Surface energy and minimum direct gap for films with (010) faces

The table lists the surface energy and minimum direct gap of 14 films with (010) faces, calculated with PBE in SIESTA.

<table>
<tr><th>crystal</th><th>crystal structure</th><th>film</th><th>surface energy (J/m²)</th><th>minimum direct gap (eV)</th></tr>
<tr><td>LaSeBr(010)</td><td>Pnma</td><td>6.8 Å</td><td>0.2</td><td>1.724</td></tr>
<tr><td>MgZnCd2Te4(010)</td><td>Cm</td><td>6.9 Å</td><td>0.3</td><td>1.886</td></tr>
<tr><td>Na3Ag2F5(010)</td><td>Immm</td><td>9.7 Å</td><td>0.3</td><td>1.566</td></tr>
<tr><td>GaIn5As6(010)</td><td>Cm</td><td>19.4 Å</td><td>0.5</td><td>0.340</td></tr>
<tr><td>Ga3Sb2P(010)</td><td>Imm2</td><td>6.3 Å</td><td>0.5</td><td>0.417</td></tr>
<tr><td>Ta2O5(010)</td><td>Cmmm</td><td>13.0 Å</td><td>0.7</td><td>1.922</td></tr>
<tr><td>Li2PdO2(010)</td><td>Immm</td><td>5.7 Å</td><td>0.8</td><td>1.256</td></tr>
<tr><td>SiGeO4(010)</td><td>P2_1/c</td><td>4.4 Å</td><td>0.9</td><td>3.021</td></tr>
<tr><td>BaSrCuO3(010)</td><td>Imm2</td><td>8.1 Å</td><td>0.9</td><td>0.520</td></tr>
<tr><td>ScInN2(010)</td><td>Pmmn</td><td>4.6 Å</td><td>0.9</td><td>1.625</td></tr>
<tr><td>MgZn3O4(010)</td><td>Cm</td><td>6.6 Å</td><td>1.2</td><td>1.971</td></tr>
<tr><td>HfGeO4(010)</td><td>Cmmm</td><td>10.0 Å</td><td>1.2</td><td>0.557</td></tr>
<tr><td>Mg3ZnO4(010)</td><td>C2/m</td><td>6.0 Å</td><td>2.1</td><td>1.539</td></tr>
<tr><td>Y2ScInN4(010)</td><td>Cm</td><td>8.4 Å</td><td>2.1</td><td>0.845</td></tr>
</table>

At the two ends of the minimum direct gap range are SiGeO4(010), with 3.021 eV, and GaIn5As6(010), with 0.340 eV. The minimum direct gap varies without a clear pattern when the crystals are ordered by surface energy.